Table of maximum atomic spin moment and mean nearest-neighbour distance for 11 crystals that contain iron. The calculations were done in VASP 6.6.1 with PBEsol. The column for mean atomic mass is just taken from the formula, no calculation involved.

| crystal | structure | max. spin moment of an atom (μB) | mean nearest-neighbour distance (Å) | mean atomic mass (u) |
|---|---|---|---|---|
| FePd | R-3m | 2.86 | 2.6406 | 81.13 |
| Sr2FeSnO6 | Fm-3m | 2.81 | 2.0889 | 44.58 |
| Fe3Co2Cu7 | P-4m2 | 2.63 | 2.4731 | 60.85 |
| Fe4NiCu2Pt | Amm2 | 2.60 | 2.4969 | 75.53 |
| FeCo2Ni | I-4m2 | 2.55 | 2.4604 | 58.10 |
| Fe4Co | C2/m | 2.40 | 2.4163 | 56.46 |
| MnGa2Fe | P4/mmm | 2.33 | 2.5812 | 62.56 |
| Mn3Fe3GeSn | P3m1 | 1.84 | 2.4701 | 65.46 |
| Fe4B3 | C2/c | 1.70 | 1.9478 | 36.54 |
| TaFe3 | Cu3Au type | 1.03 | 2.5645 | 87.12 |
| La2AlFeO6 | Fm-3m | 0.88 | 2.0424 | 45.66 |

There is a general tendency for a higher mean atomic mass to come with a larger mean nearest-neighbour distance. Fe4NiCu2Pt and MnGa2Fe don't fit this. The mean atomic mass of Fe4NiCu2Pt is higher (75.53 u vs. 62.56 u), but its mean nearest-neighbour distance of 2.4969 Å is smaller than the 2.5812 Å of MnGa2Fe. The mean nearest-neighbour distance of FePd is largest in the table at 2.6406 Å, while that of Fe4B3 is smallest at 1.9478 Å.